### Band gap and electron affinity in a set of films that contain sulfur

The table lists 7 films that contain sulfur with their band gap and electron affinity. All values were calculated with HSE03 in VASP 6.6.1. Before these calculations, each crystal structure had been relaxed with r2SCAN.

```
crystal            crystal structure   film  band gap (eV)  electron affinity (eV)
ZrSnS4(110)                     Imma  7.7 Å          1.540                    5.11
SnPb4Te3S2(11-20)               R-3m  4.4 Å          1.643                    3.37
CdHgSeS(11-20)                   R3m  8.5 Å          1.694                    4.39
Cd2HgTeS2(11-20)                P3m1  8.6 Å          1.734                    4.07
SnPb4TeS4(11-20)                 R3m  4.2 Å          1.747                    3.07
CuInS2(110)                    I-42d  5.8 Å          1.748                    4.05
Na2S(111)               antifluorite  3.8 Å          2.950                    1.55
```

The largest band gap belongs to Na2S(111), with 2.950 eV. The smallest band gap belongs to ZrSnS4(110), with 1.540 eV. Compare the electron affinity with the band gap. In most cases the crystal whose electron affinity is larger has the smaller band gap. Cd2HgTeS2(11-20) and SnPb4Te3S2(11-20) break the pattern. With 4.07 eV against 3.37 eV, Cd2HgTeS2(11-20) has the larger electron affinity. Its band gap of 1.734 eV is larger than the 1.643 eV of SnPb4Te3S2(11-20).